### Point defects in crystals that contain iron: maximum atomic spin moment and density of states near the Fermi level

For 12 point defects in crystals that contain iron, the maximum atomic spin moment and density of states near the Fermi level were calculated with AM05, using VASP, and are given in the following table. Structural relaxation preceded the calculations and was carried out with PBE.

<table>
<tr><th>crystal</th><th>crystal structure</th><th>defect</th><th>max. spin moment of an atom (μB)</th><th>DOS within 0.4 eV of the Fermi level (states/eV per atom)</th></tr>
<tr><td>Fe3CoNiPd</td><td>Amm2</td><td>25% Pt</td><td>2.803</td><td>0.97</td></tr>
<tr><td>MnFe6Co</td><td>P4/mmm</td><td>Ir-doped, cell of 32 atoms</td><td>2.358</td><td>1.04</td></tr>
<tr><td>FeCo6Pt7</td><td>P4/mmm</td><td>14.3% Pb</td><td>3.005</td><td>1.27</td></tr>
<tr><td>FePd4</td><td>R-3m</td><td>25% Cr</td><td>2.993</td><td>1.33</td></tr>
<tr><td>Fe2Ni2PdPt3</td><td>Cmmm</td><td>16.7% Au</td><td>3.172</td><td>1.02</td></tr>
<tr><td>Fe</td><td>I4/mmm</td><td>Co-doped, cell of 32 atoms</td><td>1.687</td><td>1.41</td></tr>
<tr><td>Fe2CoNi3Pt2</td><td>C2/m</td><td>25% Zn</td><td>2.914</td><td>0.98</td></tr>
<tr><td>Fe2Co21B6</td><td>Fm-3m</td><td>B interstitial, cell of 30 atoms</td><td>2.827</td><td>0.99</td></tr>
<tr><td>FeReAs</td><td>P-62m</td><td>16.7% Ni</td><td>0.720</td><td>0.80</td></tr>
<tr><td>Fe2Ni2CuAu</td><td>Pm</td><td>25% Zn</td><td>2.641</td><td>0.88</td></tr>
<tr><td>Fe2P</td><td>P4/nmm</td><td>25% Mn</td><td>2.756</td><td>1.02</td></tr>
<tr><td>Fe2TeO6</td><td>P4_2/mnm</td><td>Nb-doped, cell of 36 atoms</td><td>3.665</td><td>0.56</td></tr>
</table>

A relation between the maximum atomic spin moment and the density of states near the Fermi level is not apparent from these data. The highest density of states near the Fermi level in the table belongs to Co-doped Fe, with 1.41 states/eV per atom, and the lowest to Nb-doped Fe2TeO6, with 0.56 states/eV per atom.